Volume per atom, density of states near the Fermi level and formation energy of crystals of space group P-6m2 that contain silver

For 9 crystals of space group P-6m2 that contain silver, we calculated the volume per atom, density of states near the Fermi level and formation energy. The calculations used PBEsol and were carried out in GPAW 26.7.0. Unlike the other columns, the mean atomic mass is not a calculated value. It is read off the formula.

| crystal | volume per atom (Å³) | DOS within 0.2 eV of the Fermi level (states/eV per atom) | formation energy (eV/atom) | mean atomic mass (u) |
|---|---|---|---|---|
| AgAu2Bi | 22.5 | 0.41 | 0.0752 | 178 |
| AgAu4Sn | 18.2 | 0.23 | -0.0505 | 169 |
| AgAu4Pd | 17.0 | 0.34 | 0.0143 | 167 |
| Ag4Bi3Sb | 24.3 | 0.44 | 0.0679 | 148 |
| Ag3Au | 16.8 | 0.28 | -0.0210 | 130 |
| In2Ag3Au | 18.5 | 0.23 | -0.0953 | 125 |
| MgAg7 | 16.8 | 0.31 | -0.0878 | 97 |
| Co3NiCu3Ag | 11.6 | 0.83 | 0.2227 | 67 |
| Li3Ga2Ag3 | 15.6 | 0.34 | -0.1939 | 60 |

Look down the table, and a pattern appears. A higher mean atomic mass generally goes with a larger volume per atom. The tendency does not hold for AgAu4Sn and Ag4Bi3Sb. Of the two, AgAu4Sn has the higher mean atomic mass, at 169 u compared with 148 u. But its volume per atom of 18.2 Å³ is smaller than the 24.3 Å³ of Ag4Bi3Sb. At the top of the volume per atom scale sits Ag4Bi3Sb, with 24.3 Å³. At the bottom sits Co3NiCu3Ag, with 11.6 Å³.